# Outward shift of the neighbours and maximum shift of a host atom in point defects in crystals that contain tantalum

This table covers 10 point defects in crystals that contain tantalum. Its columns give the outward shift of the neighbours and maximum shift of a host atom. The numbers come from PBEsol calculations run in VASP.

| crystal | crystal structure | defect | mean outward shift of neighbours (Å) | max. shift of a host atom (Å) |
|---|---|---|---|---|
| Sr2CaTa3O9 | P4/mmm | O vacancy (site 1 of 4), cell of 29 atoms | -0.164 | 0.2 |
| Ta2V | I4/mmm | V vacancy, cell of 26 atoms | -0.085 | 0.1 |
| NaLiTa2O6 | R3 | Li-on-Na antisite, cell of 40 atoms | -0.075 | 0.1 |
| TiTa3C4 | Cmmm | Ti-on-Ta antisite (site 2 of 2), cell of 32 atoms | -0.017 | 0.0 |
| TaNbN | P31m | N vacancy (site 2 of 2), cell of 26 atoms | 0.009 | 0.0 |
| Ta3Nb2CN4 | P3m1 | N vacancy (site 4 of 4), cell of 39 atoms | 0.019 | 0.0 |
| Ta2NbC3 | P-3m1 | Ta vacancy, cell of 23 atoms | 0.038 | 0.1 |
| TaAgO3 | R-3c | Ag vacancy, cell of 39 atoms | 0.048 | 0.0 |
| TaNbC | P3m1 | Ta vacancy, cell of 26 atoms | 0.079 | 0.1 |
| Ba4Ta2O9 | P6_3/m | Ba vacancy (site 2 of 3), cell of 29 atoms | 0.150 | 0.3 |

The outward shift of the neighbours does not rise or fall in any clear way with the maximum shift of a host atom. For these crystals, the two seem unrelated. Let us start with the outward shift of the neighbours. The Ba vacancy in Ba4Ta2O9 has the largest outward shift of the neighbours in the table, at 0.150 Å. The O vacancy in Sr2CaTa3O9 has the smallest, at -0.164 Å.